Below are 6 films that contain titanium with their surface energy and mean nearest-neighbour distance. The values come from SevenNet-l3i5 calculations in SevenNet.

| crystal | crystal structure | film | surface energy (J/m²) | mean nearest-neighbour distance (Å) |
|---|---|---|---|---|
| HfTi2CN2(10-10) | P-3m1 | 10.7 Å | 2.514 | 2.073 |
| TiSi(100) | Pnma | 9.8 Å | 2.375 | 2.464 |
| TiNiGe(010) | Pnma | 5.6 Å | 1.765 | 2.428 |
| TiAl3NiPt(010) | Amm2 | 7.8 Å | 1.334 | 2.574 |
| TiCoBi(110) | half-Heusler | 8.4 Å | 1.229 | 2.471 |
| TiFeSb4(100) | I422 | 13.3 Å | 0.180 | 2.628 |

The largest mean nearest-neighbour distance belongs to TiFeSb4(100) (2.628 Å) and the smallest to HfTi2CN2(10-10) (2.073 Å). Crystals with a higher surface energy mostly have a smaller mean nearest-neighbour distance. Compare TiSi(100) with TiNiGe(010): the surface energy is 2.375 J/m² and 1.765 J/m² respectively, so TiSi(100) has the higher surface energy, yet its mean nearest-neighbour distance is larger (2.464 Å against 2.428 Å).